For 8 crystals of space group P-6m2 that contain iodine, the densities of states near the Fermi level were obtained from r2SCAN calculations carried out in GPAW 26.7.0, and the results are compiled below. Structural relaxation was performed separately, using rev-vdW-DF2, before the properties were computed. The mean atomic mass column is determined by the formula of each crystal, not by the calculations.

| crystal | DOS within 0.2 eV of the Fermi level (states/eV per atom) | mean atomic mass (u) |
|---|---|---|
| WBiI | 0.9 | 173.2 |
| WMoBi2I2 | 1.0 | 158.6 |
| WAsI | 0.9 | 128.6 |
| ScInBiI | 0.6 | 123.9 |
| WMoP2I2 | 0.6 | 99.3 |
| Ga2SbI | 0.3 | 97.0 |
| ScInAsI | 0.4 | 90.4 |
| Al2PI | 0.4 | 53.0 |

The upper end of the density of states near the Fermi level range is occupied by WMoBi2I2 (1.0 states/eV per atom) and the lower end by Ga2SbI (0.3 states/eV per atom). A higher mean atomic mass is generally accompanied by a higher density of states near the Fermi level, although the trend is not strict. One counterexample is found in Ga2SbI, whose mean atomic mass is higher than that of Al2PI (97.0 u against 53.0 u) while its density of states near the Fermi level is lower (0.3 states/eV per atom against 0.4 states/eV per atom). A mean density of states near the Fermi level of 0.8 states/eV per atom is found for the 4 crystals that contain tungsten, and of 0.4 states/eV per atom for the others.